For 10 arsenic vacancies, I calculated the maximum shift of a host atom and outward shift of the neighbours with PET-OMat-S as implemented in UPET 0.3.1. The results are collected in the following table.

| crystal | crystal structure | defect | max. shift of a host atom (Å) | mean outward shift of neighbours (Å) |
|---|---|---|---|---|
| AlGa4As5 | Imm2 | As vacancy (next to 2 Al and 2 Ga), cell of 29 atoms | 0.330 | -0.204 |
| AlInAsP | P3m1 | As vacancy (site 3 of 3), cell of 35 atoms | 0.327 | -0.187 |
| Al2GaSb2As | Pm | As vacancy (next to 2 Al and 2 Ga), cell of 23 atoms | 0.680 | -0.177 |
| GaAlAs2 | P3m1 | As vacancy (site 5 of 6), cell of 47 atoms | 0.317 | -0.162 |
| MgSiAs2O8 | Amm2 | As vacancy (site 1 of 2), cell of 23 atoms | 0.701 | -0.152 |
| Al2Ga2SbAs3 | R3m | As vacancy (site 3 of 3), cell of 31 atoms | 0.631 | -0.129 |
| Al7GaSb4As4 | Cm | As vacancy (site 2 of 4), cell of 31 atoms | 0.694 | -0.126 |
| Al4GaInAs6 | C222 | As vacancy (next to 2 Al, 1 Ga and 1 In), cell of 23 atoms | 0.829 | -0.120 |
| In6As5P | Cm | As vacancy (site 2 of 5), cell of 23 atoms | 0.558 | -0.098 |
| KMgAs | P4/nmm | As vacancy, cell of 23 atoms | 0.081 | -0.020 |

- Of the crystals in the table, the As vacancy in KMgAs has the largest outward shift of the neighbours (-0.020 Å) and the As vacancy in AlGa4As5 the smallest (-0.204 Å).
- For these crystals, knowing the outward shift of the neighbours says little about the maximum shift of a host atom.
- Of the crystals in the table, 7 contain aluminium. Their mean outward shift of the neighbours is -0.158 Å, while that of the others is -0.090 Å.